# Calculated electron affinity and minimum direct gap of sheets that contain selenium

We calculated the electron affinity and minimum direct gap for 11 sheets that contain selenium with LDA in CP2K 2026.2. The results are given in the table. We took the crystal structures as previously relaxed with r2SCAN+D3(BJ).

| crystal | form | electron affinity (eV) | minimum direct gap (eV) |
|---|---|---|---|
| ZrSn3Se8 | 2 layers | 6.0 | 0.20 |
| Sb6Te7Se2 | 2 layers | 4.7 | 0.46 |
| Bi2Sb2Te5Se | single layer | 4.7 | 1.00 |
| InSe | 2 layers | 4.8 | 0.96 |
| AgBiP2Se6 | 2 layers | 4.3 | 1.32 |
| MoSeS | 4 layers | 4.2 | 1.45 |
| AlIn3Se4 | single layer | 3.9 | 1.91 |
| ZrSeS | 2 layers | 5.6 | 0.53 |
| GaSe | 2 layers | 4.1 | 1.44 |
| Mo5Te2Se8 | single layer | 3.9 | 1.40 |
| ScSiSe3 | single layer | 5.1 | 1.31 |

When the crystals were compared by minimum direct gap and by electron affinity, a larger minimum direct gap was mostly matched by a smaller electron affinity. Comparing ScSiSe3 with Sb6Te7Se2 gave a counterexample. The minimum direct gap of ScSiSe3, 1.31 eV, was larger than that of Sb6Te7Se2, 0.46 eV, whereas its electron affinity, 5.1 eV, was larger than the 4.7 eV found for Sb6Te7Se2.